## Calculated substitution energy and distance to the site's neighbours for bromine-doped crystals

This brief covers 11 bromine-doped crystals. The substitution energy and distance to the site's neighbours in the table come from my PBE+D3(BJ) calculations in VASP.

| crystal | crystal structure | defect | substitution energy (eV) | mean distance to neighbours (Å) |
|---|---|---|---|---|
| TiSnS4 | P-3m1 | Br-doped, −1.2% biaxial strain in the (0001) plane, cell of 24 atoms | −0.4 | 2.6677 |
| WMoTe2Se2 | P3m1 | Br-doped, cell of 24 atoms | 1.1 | 2.6202 |
| Pt2SnSe6 | C2/m | Br-doped, cell of 27 atoms | 0.6 | 2.6749 |
| In4Te2SeS | P3m1 | Br-doped, cell of 32 atoms | 0.4 | 2.8711 |
| NbMoSe3S | P3m1 | Br-doped, cell of 24 atoms | 0.2 | 2.5837 |
| Sb2S3 | C2/m | Br-doped, cell of 30 atoms | 0.3 | 2.9957 |
| ReSnS4 | P-6m2 | Br-doped, cell of 24 atoms | 1.2 | 2.7393 |
| Sc2CuSeS3 | P-6m2 | Br-doped, cell of 28 atoms | 0.4 | 2.9180 |
| TaMo3S8 | Pmm2 | Br-doped, cell of 24 atoms | 0.0 | 2.6056 |
| ZnSnSe2 | R3m | Br-doped, cell of 28 atoms | 0.6 | 2.9301 |
| SbSeI | Pnma | Br-doped, cell of 24 atoms | 0.4 | 2.9784 |

Sorting by substitution energy does not bring the distance to the site's neighbours into any recognisable order. For the 3 entries that contain molybdenum, the mean distance to the site's neighbours comes to 2.6032 Å. For the others it is 2.8469 Å. The largest distance to the site's neighbours in the table belongs to Br-doped Sb2S3, at 2.9957 Å, and the smallest to Br-doped NbMoSe3S, at 2.5837 Å.

The defects are neutral, and their energies are for atoms exchanged with the pure elements.